**Crystals that contain bromine compared by volume per atom and density**

The table lists the volume per atom and density of 13 crystals that contain bromine, calculated with PBE in VASP 6.6.1. Unlike the other columns, the mean atomic mass comes from the formula alone, not from the calculations.

\begin{tabular}{lrrr}
\hline
crystal & volume per atom (Å³) & mean atomic mass (u) & density (g/cm³) \\
\hline
CsMg2Br2 (P6/mmm) & 44.01 & 68 & 2.58 \\
PrInBr4 (I4/mmm) & 39.11 & 96 & 4.07 \\
GeBr5 (P-62m) & 38.28 & 79 & 3.41 \\
ZrBr3 (ReO3 type) & 38.06 & 83 & 3.61 \\
KScBr4 (F-43m) & 32.32 & 67 & 3.46 \\
TiBr3 (P6\_3/mcm) & 31.72 & 72 & 3.76 \\
Si2Br (P3\_121) & 31.04 & 45 & 2.43 \\
NaTiBr3 (cubic perovskite) & 29.78 & 62 & 3.46 \\
GeBiBr5 (P4/mmm) & 28.58 & 97 & 5.65 \\
PbHBrO (Pnma) & 19.81 & 76 & 6.37 \\
PtHBr3 (cubic perovskite) & 19.27 & 87 & 7.51 \\
Si3Br (Fm-3m) & 17.48 & 41 & 3.90 \\
V3Br (I4/mmm) & 14.39 & 58 & 6.71 \\
\hline
\end{tabular}

Of all entries, CsMg2Br2 has the largest volume per atom, at 44.01 Å³, and V3Br the smallest volume per atom, at 14.39 Å³. The volume per atom and the density tend to move in opposite directions: a larger volume per atom usually comes with a lower density. The tendency does not hold for PrInBr4 and Si2Br. Although PrInBr4 has a larger volume per atom (39.11 Å³ against 31.04 Å³), its density is higher than that of Si2Br (4.07 g/cm³ against 2.43 g/cm³). Density divides the mean atomic mass by the volume per atom. For PrInBr4 the mean mass is 96 u, compared with 45 u for Si2Br, and this difference more than makes up for its larger volume per atom, so PrInBr4 is denser.